## Table of density, band gap and formation energy for crystals of space group P1

For 16 crystals of space group P1 I ran PBEsol calculations in VASP 6.6.1 to get the density, band gap and formation energy. The values are in the table. Measured band gaps are usually larger than what PBEsol gives.

```
crystal         density (g/cm³)  band gap (eV)  formation energy (eV/atom)
Mg2WMoH4O10                3.86          4.155                     -1.9895
Ga6In2SbAsP6               4.72          0.620                     -0.2840
ZrCdAu6Se4S2               8.93          0.365                     -0.2520
Pt8SeS7                   11.30          0.192                     -0.4170
In10SbAs6P3                5.38          0.000                     -0.1742
Si2SnS2O4                  3.13          2.025                     -1.7833
Ag2Au3Pt5                 18.68          0.000                      0.0385
Si4Ge4SnPb3                6.07          0.000                      0.2029
Zn2CdSe2S                  5.19          1.102                     -0.6528
Zn4Cd8Te4Se3S5             5.40          0.633                     -0.5198
KBa2Na3Sn2O8               4.85          1.518                     -1.8598
Al5InAs3P3                 3.51          1.361                     -0.4479
CdPb3Te2SeS                8.01          0.446                     -0.4229
Ba3GeSnB6O16               4.67          3.392                     -2.5320
Al3Ga5Te2Se2S4             3.92          1.266                     -0.5111
ZnHg2PbTe4                 7.65          0.483                     -0.1839
```

Where the band gap is larger, the density is usually lower. The rule is not strict. I note CdPb3Te2SeS as an exception. Against In10SbAs6P3, it has the larger band gap (0.446 eV against 0.000 eV), while its density is higher (8.01 g/cm³ against 5.38 g/cm³). ZrCdAu6Se4S2 and Si4Ge4SnPb3 also go against the trend. ZrCdAu6Se4S2 has the larger band gap of the two (0.365 eV against 0.000 eV), but its density is higher than that of Si4Ge4SnPb3 (8.93 g/cm³ against 6.07 g/cm³). Of all rows, Ag2Au3Pt5 shows the highest density, at 18.68 g/cm³. The lowest density belongs to Si2SnS2O4, at 3.13 g/cm³.